### Films with (11-20) faces, calculated ionisation energy, electron affinity, mean nearest-neighbour distance and minimum direct gap

This page collects calculated ionisation energy, electron affinity, mean nearest-neighbour distance and minimum direct gap for 10 films with (11-20) faces. The calculations were carried out in VASP at the r2SCAN level.

```
crystal            crystal structure    film  ionisation energy (eV)  electron affinity (eV)  mean nearest-neighbour distance (Å)  minimum direct gap (eV)
MgGeN2(11-20)                    R3m   9.6 Å                     5.0                   3.979                               1.8530                     1.06
GaAgO2(11-20)                   R-3m   7.5 Å                     5.3                   4.267                               1.9526                     1.08
GaInAsN(11-20)                   R3m   5.4 Å                     4.9                   4.521                               2.1434                     0.78
Ga2SbP(11-20)                   P3m1   6.1 Å                     5.2                   4.661                               2.4097                     1.07
AlCdAsSe(11-20)                  R3m   6.2 Å                     5.6                   4.240                               2.4499                     1.42
AlInSbP(11-20)                   R3m   6.4 Å                     5.3                   4.643                               2.4660                     0.76
AlGa2Sb2As(11-20)               P3m1   8.5 Å                     5.0                   3.961                               2.5447                     1.24
Cd2TeS(11-20)                    R3m   6.5 Å                     5.7                   3.845                               2.5729                     1.90
BaNa2S2(11-20)                 P-3m1  13.6 Å                     4.5                   1.523                               2.8310                     3.06
SnPbTeSe(11-20)                  R3m   8.8 Å                     4.7                   3.604                               2.8528                     1.21
```

Crystals with a larger mean nearest-neighbour distance tend to have a smaller electron affinity. An exception is found for AlInSbP(11-20) and MgGeN2(11-20): the mean nearest-neighbour distance of AlInSbP(11-20) is larger (2.4660 Å against 1.8530 Å), yet its electron affinity is larger (4.643 eV against 3.979 eV).